Here are elastic constant C33, mean nearest-neighbour distance, lattice parameter c and density for 10 crystals of space group P-3m1 that contain oxygen. The calculations used PET-OMat-S+D3(BJ) and were carried out in UPET 0.3.1.

```
crystal,C33 (GPa),mean nearest-neighbour distance (Å),c (Å),density (g/cm³)
K3LiCr2O8,93.94,1.918,7.4093,2.85
K3Cr2CuO8,104.39,1.921,7.3908,3.35
K3Cr2AgO8,76.36,1.928,7.5550,3.39
ZrMo2O8,16.32,1.785,6.0496,3.74
Sc2O3,207.71,2.104,5.5984,4.16
Y2O3,166.56,2.267,5.8305,5.57
La2O3,124.82,2.429,6.0781,6.68
In2O3,109.81,2.172,6.1756,7.30
Gd2O3,160.08,2.311,5.8865,8.53
Lu2O3,188.18,2.203,5.6994,10.66
```

The lattice parameters c mostly run against the elastic constants C33. A crystal with a higher elastic constant C33 usually has a smaller lattice parameter c. K3Cr2CuO8 and ZrMo2O8 run against this tendency. The elastic constant C33 of K3Cr2CuO8 is higher, at 104.39 GPa against 16.32 GPa. Yet its lattice parameter c is larger, at 7.3908 Å against 6.0496 Å. The elastic constant C33 ranges from 16.32 GPa for ZrMo2O8 to 207.71 GPa for Sc2O3.